## A survey of elastic constant C12 and elastic constant C44 in crystals that contain silicon

Here we compare 6 crystals that contain silicon in terms of their elastic constant C12 and elastic constant C44. The values were computed with PBEsol, using Quantum ESPRESSO. The mean atomic mass is not a result of the calculations. It follows directly from the chemical formula.

<table>
<tr><th>crystal</th><th>structure</th><th>C12 (GPa)</th><th>C44 (GPa)</th><th>mean atomic mass (u)</th></tr>
<tr><td>BaZn2Si2</td><td>I4/mmm</td><td>35</td><td>66.81</td><td>64.85</td></tr>
<tr><td>SiC</td><td>rock salt</td><td>178</td><td>311.98</td><td>20.05</td></tr>
<tr><td>Nb2SiAs</td><td>P6_3/mmc</td><td>115</td><td>152.83</td><td>72.20</td></tr>
<tr><td>MoSi3C4</td><td>P3m1</td><td>136</td><td>108.72</td><td>28.53</td></tr>
<tr><td>SiGe</td><td>R-3m</td><td>45</td><td>50.49</td><td>50.36</td></tr>
<tr><td>NbWSi4</td><td>P4/mmm</td><td>148</td><td>208.28</td><td>64.85</td></tr>
</table>

The elastic constant C44 spans a range from 50.49 GPa for SiGe to 311.98 GPa for SiC. The elastic constant C12 and the elastic constant C44 broadly go together: where the elastic constant C12 is higher, the elastic constant C44 is usually higher as well. The tendency breaks down for MoSi3C4 and Nb2SiAs: MoSi3C4 has the higher elastic constant C12 of the two (136 GPa against 115 GPa), yet its elastic constant C44 (108.72 GPa) is lower than that of Nb2SiAs (152.83 GPa).